Using PySCF 2.15.1 with PBE0, I calculated the minimum direct gaps of 7 crystals that contain silicon, as listed below. The crystal structures had been relaxed with PBEsol before these calculations. I took the mean atomic mass directly from the formula, as it did not come out of the calculations.

```
crystal  structure  mean atomic mass (u)  minimum direct gap (eV)
SiSn          Pmma                 73.40                      0.3
SiSn          Imm2                 73.40                      0.9
Si3Sn5       P-43m                 84.73                      1.0
Si5Sn3        Amm2                 62.07                      1.1
Si3Sn        P-3m1                 50.74                      1.3
SnSiO4       F-43m                 35.13                      5.5
SiCO4        F-43m                 17.35                      9.0
```

The minimum direct gap ranged from 0.3 eV for SiSn (Pmma) up to 9.0 eV for SiCO4. Crystals with a larger minimum direct gap mostly had a lower mean atomic mass. Si3Sn5 and SiSn (Pmma) did not fit this. The minimum direct gap of Si3Sn5 was larger (1.0 eV against 0.3 eV), but its mean atomic mass was higher, 84.73 u against 73.40 u.